Calculated maximum shift of a host atom, outward shift of the neighbours and gap between filled and empty levels of point defects in crystals that contain cadmium

Calculated maximum shift of a host atom, outward shift of the neighbours and gap between filled and empty levels for 7 point defects in crystals that contain cadmium. Method: PBE. Code: VASP.

| crystal | crystal structure | defect | max. shift of a host atom (Å) | mean outward shift of neighbours (Å) | gap between filled and empty levels (eV) |
|---|---|---|---|---|---|
| CdS | zinc blende | S vacancy, cell of 31 atoms | 0.53 | -0.281 | 1.593 |
| ZnCdTe2 | P3m1 | Cd vacancy, cell of 35 atoms | 0.32 | -0.279 | 0.000 |
| ZnCd4Te3S2 | R3m | S-on-Te antisite (next to 3 Cd and 1 Zn), cell of 30 atoms | 0.27 | -0.223 | 0.096 |
| Mg4CdS5 | R3m | S vacancy (site 3 of 5), cell of 29 atoms | 0.25 | -0.183 | 1.438 |
| Zn3Cd2SeS4 | R3m | Zn-on-Cd antisite (site 2 of 2), cell of 30 atoms | 0.21 | -0.160 | 1.185 |
| ZnCdSeS | P3m1 | Cd-on-Zn antisite (next to 1 S and 3 Se), cell of 32 atoms | 0.14 | 0.139 | 0.733 |
| Mg3Zn2CdO6 | Pm | Cd-on-Mg antisite (site 1 of 3), cell of 24 atoms | 0.23 | 0.177 | 1.034 |

The outward shift of the neighbours of the Cd-on-Mg antisite in Mg3Zn2CdO6 is the largest here, 0.177 Å. That of the S vacancy in CdS is the smallest, -0.281 Å. Trend: larger outward shift of the neighbours, smaller maximum shift of a host atom. It holds for most rows, not all. Compare the Cd-on-Mg antisite in Mg3Zn2CdO6 and the Zn-on-Cd antisite in Zn3Cd2SeS4. The Cd-on-Mg antisite in Mg3Zn2CdO6 has the larger outward shift of the neighbours, 0.177 Å against -0.160 Å. But its maximum shift of a host atom is larger, 0.23 Å against 0.21 Å. The S vacancy in CdS and the Cd vacancy in ZnCdTe2 barely differ in outward shift of the neighbours (-0.281 Å, -0.279 Å). In maximum shift of a host atom they are well apart (0.53 Å, 0.32 Å).